### Density, mean nearest-neighbour distance and band gap of crystals of space group P3m1

For 8 crystals of space group P3m1, the density, mean nearest-neighbour distance and band gap were calculated with AM05 using Quantum ESPRESSO 7.5. The values are given below. The column with the mean atomic mass is derived from the formula, not from the calculated results.

| crystal | mean atomic mass (u) | density (g/cm³) | mean nearest-neighbour distance (Å) | band gap (eV) |
|---|---|---|---|---|
| MgZnS2 | 38.45 | 3.0 | 2.3555 | 2.42 |
| MgCdS2 | 50.21 | 3.5 | 2.4783 | 1.93 |
| GaInN2 | 53.14 | 6.6 | 1.9967 | 0.34 |
| InBSbN | 65.35 | 6.4 | 1.8903 | 0.00 |
| MgHgS2 | 72.25 | 5.0 | 2.4877 | 0.73 |
| MgZn2BeTe4 | 84.31 | 5.0 | 2.5859 | 1.69 |
| Cd3HgSeS3 | 89.12 | 5.7 | 2.5532 | 0.31 |
| In3SbAs2 | 102.68 | 5.6 | 2.6699 | 0.00 |

The series MgZnS2 2.42 eV, MgCdS2 1.93 eV, MgHgS2 0.73 eV differs only in one element, taken from successive rows of the same group. The band gap falls steadily along it. Density and band gap run roughly against each other: the crystals with a higher density mostly have a smaller band gap. A counterexample is given by GaInN2 and In3SbAs2. Although GaInN2 has the higher density (6.6 g/cm³ against 5.6 g/cm³), a larger band gap is obtained for it (0.34 eV against 0.00 eV). When only the 4 crystals that contain magnesium are considered, the mean band gap is 1.69 eV. The rest average 0.16 eV.